### Crystals that contain platinum: degree of spin polarisation near the Fermi level and net spin moment per atom

We calculate the degree of spin polarisation near the Fermi level and net spin moment per atom of 16 crystals that contain platinum with optB88-vdW, using SIESTA, and collect the results in the table below. A relaxation with PBEsol provides the crystal structures used here. Unlike the other columns, the mean atomic mass comes directly from the formula rather than from the calculations.

```
crystal     structure  mean atomic mass (u)  degree of spin polarisation (%)  net moment per atom (μB)
Fe5Co4Pt       P4/mmm                    71                            59.08                     2.072
Co4NiPt2         C2/m                    98                            62.52                     1.151
Fe2Ni4PdPt       Pmm2                    81                            61.22                     1.151
Fe6NiPt        P4/mmm                    74                            60.26                     2.103
Fe2Ni4PtIr       Pmm2                    92                            21.19                     1.102
VPt3           I4/mmm                   159                            31.25                     0.146
Mn4Fe5Pt       P4/mmm                    69                            23.04                     1.445
CoNiPt           P3m1                   104                            70.60                     0.906
CoPd2Pt          P2/m                   117                            57.89                     0.700
AlCo4Ni2Pt       R-3m                    72                            67.58                     0.816
FeNiPt2          Pmmm                   126                            31.66                     1.017
Al4CoNiPt2       I4mm                    77                             7.90                     0.067
Fe2NiPt          Pmmm                    91                            44.56                     1.607
MnFePd3Pt3       Amm2                   127                             4.18                     1.067
CoNiPt           Imm2                   104                            60.88                     0.913
MnFeNi5Pt      P4/mmm                    75                            34.31                     1.208
```

No consistent trend links the degree of spin polarisation near the Fermi level to the mean atomic mass among the crystals listed.